### Calculated net spin moment per atom outside the frozen 4f shells and formation energy of crystals that contain iron

Below are calculated values of net spin moment per atom outside the frozen 4f shells and formation energy for 11 crystals that contain iron. The calculations used PBE in VASP. The mean atomic mass is not a calculated result. It follows from the formula.

```
crystal,"net moment per atom, without frozen 4f (μB)",formation energy (eV/atom),mean atomic mass (u)
SmAl9Fe3 (C2/m),0.256,-0.38,43.13
DyFe10Mo2 (Immm),1.398,-0.01,70.22
ErFePtGe2 (P2_1/m),0.000,-0.64,112.69
NdCr2Fe10 (Immm),1.355,0.04,62.05
SmAlFe (Amm2),0.000,-0.23,77.73
SmFeCo3B (P6/mmm),0.748,-0.28,65.64
Dy2Fe3Ru9P7 (P-6),0.241,-0.68,77.09
Er4Fe5Co3 (P-6m2),0.982,-0.16,93.76
Er2Ga8Fe (P4/mmm),0.000,-0.43,86.20
Tm3Fe13C2 (P6/mmm),1.337,-0.11,69.82
PrTiFe11 (Imm2),1.640,-0.03,61.77
```

A larger net spin moment per atom outside the frozen 4f shells usually goes with a higher formation energy here. This is a tendency, not a strict rule. SmAl9Fe3 and SmAlFe do not fit the tendency. The net spin moment per atom outside the frozen 4f shells is 0.256 μB for SmAl9Fe3 and 0.000 μB for SmAlFe. The formation energy is -0.38 eV/atom for SmAl9Fe3 and -0.23 eV/atom for SmAlFe, so the formation energy of SmAl9Fe3 is lower.